### Computed band gaps for crystals that contain germanium

For 6 crystals that contain germanium, I ran SCAN calculations in VASP and collected the band gaps in the table below. The crystal structures were relaxed with PBEsol beforehand, and these calculations use those geometries. The calculations do not produce the mean atomic mass. It is taken from the formula.

| crystal | band gap (eV) | mean atomic mass (u) |
|---|---|---|
| InGe2Sb3Se8 (C222) | 0.00 | 90 |
| SiGe3 (R-3m) | 0.44 | 61 |
| Si4Ge3Sn (P2_1/m) | 0.62 | 56 |
| Hf2SiGeO8 (Pm) | 3.14 | 49 |
| SiGe5N8 (F-43m) | 2.41 | 36 |
| Si2GeC (Pm) | 0.00 | 35 |

The mean atomic mass does not follow the band gap in any clear way across these crystals.